Below are the band gaps of 7 crystals that contain chlorine. They were calculated, not measured. The method was PBE+D4, and the program was VASP. Before these calculations, all structures were relaxed with PBEsol. The mean atomic mass was taken from the formula. The calculations do not affect it. Known property of PBE+D4: its band gaps are usually smaller than measured ones.

```
crystal,structure,mean atomic mass (u),band gap (eV)
CsAuBr2Cl,Cm,105,0.31
Cu6HS2Cl,C2,48,0.43
BaHCl,P4/nmm,58,3.23
KTlCl2,P-3m1,79,3.69
Cs3GaCl6,Fm-3m,68,3.81
CsCl,P6_3/mmc,84,4.54
CsCl,CsCl type,84,5.35
```

The band gap ranges from 0.31 eV for CsAuBr2Cl to 5.35 eV for CsCl (CsCl type). No clear tendency links the band gap to the mean atomic mass here.